## Calculated Poisson's ratio and transverse speed of sound of crystals that contain scandium

This table gives calculated values of the Poisson's ratio and transverse speed of sound for 14 crystals that contain scandium. The calculations were carried out with PET-OMAD-S in UPET 0.3.1.

| crystal | structure | Poisson's ratio | transverse speed of sound (km/s) |
|---|---|---|---|
| ScHf2N3 | Immm | 0.210 | 3.935 |
| YSc4N5 | R-3m | 0.185 | 5.681 |
| YSc5N6 | P2/m | 0.188 | 5.682 |
| ScHfRu2 | P4/mmm | 0.305 | 2.594 |
| Y2Sc2InN5 | C2/m | 0.232 | 4.349 |
| ScAl2B5As8 | Cm | 0.271 | 3.043 |
| Sc4AlN5 | R-3m | 0.203 | 5.958 |
| Sc2BiSbS4 | C2 | 0.370 | 1.915 |
| ScAl6Cu6 | Immm | 0.257 | 3.444 |
| ScNbTe2 | P-3m1 | 0.244 | 2.797 |
| Sc3Ta3AlGaN2 | Amm2 | 0.279 | 2.873 |
| Sc2Al3GaN6 | P-1 | 0.209 | 5.825 |
| ScZrN2 | P4/mmm | 0.203 | 5.306 |
| Lu2ScZn9 | P-3m1 | 0.310 | 2.060 |

The highest Poisson's ratio in the table belongs to Sc2BiSbS4 (0.370), while YSc4N5 has the lowest (0.185). A higher transverse speed of sound usually goes together with a lower Poisson's ratio in this table.

Not every pair follows this rule. With 5.958 km/s against 5.681 km/s, Sc4AlN5 has a higher transverse speed of sound than YSc4N5, but its Poisson's ratio is higher: 0.203 compared with 0.185. ScAl2B5As8 also departs from the tendency. Its transverse speed of sound of 3.043 km/s is higher than the 2.797 km/s of ScNbTe2, yet its Poisson's ratio, 0.271, is higher than that of ScNbTe2, which is 0.244. The mean Poisson's ratio is 0.214 among the 8 crystals that contain nitrogen and 0.293 among those that do not.